Formation energy, volume per atom and density of crystals of space group Cmme

For 13 crystals of space group Cmme, the table gives the formation energy, volume per atom and density as obtained from PBE calculations carried out with SIESTA. No calculation enters the mean atomic mass. It follows from the formula of each crystal.

```json
[
  {"crystal": "Cd3AsP", "mean atomic mass (u)": 89, "formation energy (eV/atom)": 0.1331, "volume per atom (Å³)": 25.9, "density (g/cm³)": 5.688},
  {"crystal": "YSc2InN4", "mean atomic mass (u)": 44, "formation energy (eV/atom)": -1.4757, "volume per atom (Å³)": 12.8, "density (g/cm³)": 5.650},
  {"crystal": "Mg3SbP", "mean atomic mass (u)": 45, "formation energy (eV/atom)": -0.3401, "volume per atom (Å³)": 25.3, "density (g/cm³)": 2.963},
  {"crystal": "ScGeSbTe4", "mean atomic mass (u)": 107, "formation energy (eV/atom)": -0.3789, "volume per atom (Å³)": 31.4, "density (g/cm³)": 5.658},
  {"crystal": "NbWSi4", "mean atomic mass (u)": 65, "formation energy (eV/atom)": -0.4032, "volume per atom (Å³)": 14.3, "density (g/cm³)": 7.535},
  {"crystal": "AgMo", "mean atomic mass (u)": 102, "formation energy (eV/atom)": 0.2558, "volume per atom (Å³)": 16.9, "density (g/cm³)": 10.009},
  {"crystal": "TiAlW4", "mean atomic mass (u)": 135, "formation energy (eV/atom)": -0.0041, "volume per atom (Å³)": 16.1, "density (g/cm³)": 13.954},
  {"crystal": "TaWSi4", "mean atomic mass (u)": 80, "formation energy (eV/atom)": -0.3761, "volume per atom (Å³)": 14.3, "density (g/cm³)": 9.260},
  {"crystal": "AgW", "mean atomic mass (u)": 146, "formation energy (eV/atom)": 0.3329, "volume per atom (Å³)": 17.0, "density (g/cm³)": 14.268},
  {"crystal": "CuAuO", "mean atomic mass (u)": 92, "formation energy (eV/atom)": -0.1538, "volume per atom (Å³)": 15.4, "density (g/cm³)": 9.933},
  {"crystal": "InCuO", "mean atomic mass (u)": 65, "formation energy (eV/atom)": -0.4393, "volume per atom (Å³)": 18.7, "density (g/cm³)": 5.755},
  {"crystal": "WMoSi4", "mean atomic mass (u)": 65, "formation energy (eV/atom)": -0.4104, "volume per atom (Å³)": 13.7, "density (g/cm³)": 7.900},
  {"crystal": "BaNi2AsP", "mean atomic mass (u)": 72, "formation energy (eV/atom)": -0.7479, "volume per atom (Å³)": 19.5, "density (g/cm³)": 6.148}
]
```

Of the crystals listed, AgW has the highest density, 14.268 g/cm³, and Mg3SbP the lowest, 2.963 g/cm³. On the whole, the mean atomic mass is higher where the density is higher. WMoSi4 and ScGeSbTe4 show that the rule can fail. The density is higher for WMoSi4 (7.900 g/cm³) than for ScGeSbTe4 (5.658 g/cm³), whereas the mean atomic mass is lower for WMoSi4 (65 u) than for ScGeSbTe4 (107 u). The volume per atom of ScGeSbTe4 is 31.4 Å³, while that of WMoSi4 is 13.7 Å³. This difference is why ScGeSbTe4 ends up less dense than WMoSi4, despite its heavier atoms, since density is the mean atomic mass divided by the volume per atom. In density, YSc2InN4 and ScGeSbTe4 hardly differ (5.650 g/cm³ against 5.658 g/cm³). In mean atomic mass, however, they are well apart, at 44 u and 107 u. Taking the 5 crystals that contain tungsten as one group and the rest as another, the mean density comes to 10.583 g/cm³ and 6.476 g/cm³. Because PBE usually gives slightly larger volumes than measured, the densities obtained with it are slightly too low.